Calculated densities of crystals of two elements

This table reports calculated densities for 10 crystals of two elements. The calculations were made with revPBE in GPAW 26.7.0. The mean atomic mass follows directly from the formula and does not depend on the calculations.

```
crystal             density (g/cm³)  mean atomic mass (u)
Ti8C5 (R-3m)                  4.487                    34
NbP (zinc blende)             4.677                    62
TiCo (CsCl type)              6.531                    53
FeCo (CsCl type)              8.056                    57
MgO (rock salt)               3.397                    20
InPt3 (Cu3Au type)           17.293                   175
NbC (rock salt)               7.691                    52
Pd3Sn (Cu3Au type)           10.846                   109
PbS (rock salt)               7.170                   120
Mg3Sn (Cu3Au type)            3.449                    48
```

The density ranges from 3.397 g/cm³ for MgO to 17.293 g/cm³ for InPt3. Where one crystal has a higher mean atomic mass than another, its density is in most cases higher too. NbP does not fit this tendency: its mean atomic mass is higher than that of NbC (62 u against 52 u), yet its density is lower (4.677 g/cm³ against 7.691 g/cm³). NbP is the less dense of the two even though its atoms are heavier. The reason is that they take up more room, with a volume per atom of 21.99 Å³ against 11.33 Å³ for NbC.